# Calculated density of states near the Fermi level and lattice parameter a for crystals of space group Cmcm that contain hydrogen

The table below lists the density of states near the Fermi level and lattice parameter a of 6 crystals of space group Cmcm that contain hydrogen, calculated with LDA in CP2K 2026.2.

```
crystal  DOS within 0.2 eV of the Fermi level (states/eV per atom)  a (Å)
MnHSe2                                                         0.5  3.576
CoHSe2                                                         0.4  3.534
CrHSe2                                                         0.2  3.653
SnH4                                                           0.1  4.192
GeH4                                                           0.1  3.847
SiH4                                                           0.1  3.703
```

In terms of lattice parameter a, SnH4 comes out on top with 4.192 Å, and CoHSe2 at the bottom with 3.534 Å. Where a crystal has a larger lattice parameter a than another, its density of states near the Fermi level is in most cases lower. Exceptions exist, such as MnHSe2 compared with CoHSe2. The lattice parameter a of MnHSe2 (3.576 Å) is larger than that of CoHSe2 (3.534 Å), but its density of states near the Fermi level (0.5 states/eV per atom) is higher than 0.4 states/eV per atom. Of the crystals listed, 3 contain selenium. Their mean lattice parameter a is 3.588 Å, against 3.914 Å for the remainder. The series SiH4 3.703 Å, GeH4 3.847 Å, SnH4 4.192 Å differs only in one element, taken from successive rows of the same group. The lattice parameter a rises steadily along it.